Calculated ionisation energy, minimum direct gap and electron affinity of films with (100) faces that contain selenium

For 11 films with (100) faces that contain selenium, we calculated ionisation energy, minimum direct gap and electron affinity with HSE06, using VASP 6.6.1. The results are given in the following table. These calculations start from structures that had previously been relaxed with r2SCAN.

```
crystal          crystal structure    film  ionisation energy (eV)  minimum direct gap (eV)  electron affinity (eV)
CuBiSeO(100)                P4/nmm   3.9 Å                   4.339                    1.341                     3.2
SnPb2Te2Se(100)               Imm2   8.9 Å                   4.689                    1.029                     3.7
Sn4PbTe4Se(100)             I4/mmm   8.8 Å                   4.724                    0.900                     3.9
Ga2AgAsSe2(100)              I-4m2   4.0 Å                   4.884                    0.953                     3.9
SnPb2Se3(100)               I4/mmm   8.6 Å                   4.901                    1.459                     3.5
PbSe2(100)                  I4/mcm   9.6 Å                   4.926                    0.761                     4.6
In2AgAsSe2(100)              I-4m2   8.5 Å                   5.032                    0.518                     4.5
In2CuAsSe2(100)              I-4m2   4.2 Å                   5.412                    1.432                     4.0
GaTlSe2(100)                I4/mcm  15.9 Å                   6.251                    1.285                     5.0
Ag2HgGeSe4(100)              I-42m   5.9 Å                   6.274                    1.974                     4.3
Cd3SeS2(100)                  Imm2   8.4 Å                   6.513                    2.547                     4.0
```

At the upper end of the electron affinity column stands GaTlSe2(100) with 5.0 eV. At the lower end stands CuBiSeO(100) with 3.2 eV. When the crystals are compared pairwise, the one with the larger electron affinity mostly has the higher ionisation energy too.

An exception is found in PbSe2(100) and Cd3SeS2(100). The electron affinity is 4.6 eV for PbSe2(100) and 4.0 eV for Cd3SeS2(100), so PbSe2(100) has the larger electron affinity, while its ionisation energy, 4.926 eV, is lower than that of Cd3SeS2(100), 6.513 eV. Averaged over the 3 crystals that contain tin, the electron affinity is 3.7 eV. For the remaining crystals the average is 4.2 eV.